The table gives maximum shift of a host atom, outward shift of the neighbours and defect formation energy of 10 point defects in crystals that contain aluminium. These are calculated values, obtained with LDA in CP2K 2026.2.

| crystal | crystal structure | defect | max. shift of a host atom (Å) | mean outward shift of neighbours (Å) | defect formation energy (eV) |
|---|---|---|---|---|---|
| Al3BAs2P2 | P3m1 | P vacancy (next to 4 Al), cell of 31 atoms | 0.274 | -0.181 | 3.9 |
| Al3SbAs2 | Imm2 | As-on-Al antisite (next to 2 As and 2 Sb), cell of 30 atoms | 0.191 | 0.123 | 2.0 |
| Al8Sb3As2P3 | P3m1 | As-on-Sb antisite (site 1 of 3), cell of 48 atoms | 0.147 | -0.142 | -0.9 |
| AlInAs2 | P-4m2 | As-on-Al antisite, +2% biaxial strain in the (001) plane, cell of 32 atoms | 0.126 | 0.123 | 2.1 |
| Al2GaAs3 | P3m1 | As-on-Ga antisite, cell of 24 atoms | 0.166 | 0.128 | 2.0 |
| AlGa2BAs4 | P3m1 | B-on-Ga antisite (site 1 of 2), cell of 32 atoms | 0.294 | -0.246 | 1.2 |
| Al2Ga3InP3N3 | P31m | P vacancy (next to 1 Al and 3 Ga), cell of 35 atoms | 0.362 | -0.116 | 1.3 |
| AlGa5Sb2As4 | Cm | As vacancy (site 2 of 4), cell of 23 atoms | 0.865 | -0.213 | 2.5 |
| Al5InAs6 | P3m1 | Al vacancy (site 3 of 5), cell of 47 atoms | 0.299 | -0.147 | 4.0 |
| GaAlAs2 | Cm | As vacancy (site 1 of 4), cell of 35 atoms | 0.430 | -0.266 | 3.6 |

The maximum shift of a host atom of the As vacancy in AlGa5Sb2As4 is the largest in the set (0.865 Å). The maximum shift of a host atom of the As-on-Al antisite in AlInAs2 is the smallest (0.126 Å). The trend is negative. Crystals whose maximum shift of a host atom is larger usually show a smaller outward shift of the neighbours. The P vacancy in Al2Ga3InP3N3 and the P vacancy in Al3BAs2P2 do not fit. With 0.362 Å against 0.274 Å, the P vacancy in Al2Ga3InP3N3 has the larger maximum shift of a host atom. Its outward shift of the neighbours, -0.116 Å, is nonetheless larger than that of the P vacancy in Al3BAs2P2, -0.181 Å.